### Band gap and mean nearest-neighbour distance of films with (010) faces

I calculated the band gap and mean nearest-neighbour distance of 10 films with (010) faces with r2SCAN, using VASP, and collected the results in the following table.

\begin{tabular}{lrrrr}
\hline
crystal & crystal structure & film & band gap (eV) & mean nearest-neighbour distance (Å) \\
\hline
NbW(010) & Cmme & 9.1 Å & 0.0 & 2.74 \\
TiNbAl6(010) & C2/m & 5.7 Å & 0.0 & 2.68 \\
Cu2PdSn(010) & P2\_1/m & 4.4 Å & 0.0 & 2.60 \\
WMoSi4(010) & Cmmm & 11.7 Å & 0.0 & 2.54 \\
AlGa4As5(010) & Cm & 6.0 Å & 0.5 & 2.44 \\
LuScAlN3(010) & Imm2 & 4.5 Å & 1.5 & 2.10 \\
ZrHfO4(010) & Pmmn & 7.1 Å & 4.0 & 2.01 \\
BaCSNCl(010) & P2\_1/m & 7.0 Å & 4.3 & 1.97 \\
ScAlN2(010) & Cm & 10.1 Å & 2.9 & 1.90 \\
KSeCN(010) & Pbcm & 6.7 Å & 4.4 & 1.73 \\
\hline
\end{tabular}

I found that a larger band gap usually went together with a smaller mean nearest-neighbour distance. The trend was broken by ZrHfO4(010) and ScAlN2(010): although the band gap of ZrHfO4(010) (4.0 eV) was larger than that of ScAlN2(010) (2.9 eV), its mean nearest-neighbour distance (2.01 Å) was larger than that of ScAlN2(010) (1.90 Å). At the top end, the mean nearest-neighbour distance of NbW(010) was 2.74 Å. At the bottom end was KSeCN(010), with a mean nearest-neighbour distance of 1.73 Å.